Band gaps of crystals of three elements

I ran GLLB-SC calculations in GPAW for 11 crystals of three elements, and the table collects their band gaps. Structure relaxation was done earlier with r2SCAN, and I kept those structures here. The mean atomic mass column comes from the chemical formula alone.

| crystal | structure | mean atomic mass (u) | band gap (eV) |
|---|---|---|---|
| Ca2AuSb | Heusler | 100 | 0.855 |
| CdHg5Te6 | P1 | 157 | 1.086 |
| Pb4TeSe3 | R-3m | 149 | 1.126 |
| HgPbS2 | P3m1 | 118 | 1.525 |
| MgCd2Se3 | P3m1 | 81 | 2.030 |
| TiWO5 | I4mm | 45 | 2.352 |
| BaTiO3 | P4mm | 47 | 3.793 |
| K4Br2O | I4/mmm | 47 | 4.377 |
| Mg3ZnS4 | P-43m | 33 | 5.189 |
| K3InCl6 | Fm-3m | 44 | 6.620 |
| AlBN2 | Pmc2_1 | 16 | 6.828 |

The largest band gap in the table belongs to AlBN2 (6.828 eV), the smallest to Ca2AuSb (0.855 eV). I see a general tendency for a larger band gap to go with a lower mean atomic mass. One exception is Pb4TeSe3: its band gap is larger than that of Ca2AuSb (1.126 eV against 0.855 eV), yet its mean atomic mass is higher (149 u against 100 u).